Listed here are the band gap and density of 7 crystals of space group I4/mmm. All values were obtained from GFN1-xTB calculations run in tblite.

```
crystal  band gap (eV)  density (g/cm³)
Nb2S5             0.00              2.5
Nb2Se5            0.00              3.7
Cu5Br4F           0.57              5.6
Ag5I4F            0.94              6.3
Ag5Br4F           1.28              5.9
Ag5Cl4F           1.50              5.3
C                 5.81              3.4
```

The series Ag5Cl4F 1.50 eV, Ag5Br4F 1.28 eV, Ag5I4F 0.94 eV differs only in one element, taken from successive rows of the same group. The band gap falls steadily along it. The values of band gap show no clear dependence on density here.